**Computed values for films that contain nickel: density of states near the Fermi level and work function**

For 7 films that contain nickel, we collect here the density of states near the Fermi level and work function as calculated with RPBE using SIESTA. Before these calculations, all structures were relaxed with PBE.

| crystal | crystal structure | film | DOS within 0.2 eV of the Fermi level (states/eV per atom) | work function (eV) |
|---|---|---|---|---|
| Fe4Ni3(110) | C2/m | 3.9 Å | 1.1 | 4.12 |
| FeNi(001) | Cccm | 8.7 Å | 1.0 | 3.61 |
| Ni2CuSn(100) | Ama2 | 6.5 Å | 0.7 | 4.36 |
| NiPtSi(11-20) | P3m1 | 5.8 Å | 0.7 | 4.63 |
| HfNi2Sb(10-10) | P6_3/mmc | 7.3 Å | 0.6 | 3.33 |
| CoNiSiGe(010) | P2_1/m | 9.7 Å | 0.5 | 4.30 |
| Ni2SiGe(010) | Pmc2_1 | 17.2 Å | 0.4 | 3.89 |

The density of states near the Fermi level does not follow the work function in any clear way across this set. The 3 crystals that contain silicon have a mean work function of 4.27 eV, compared with 3.85 eV for the rest.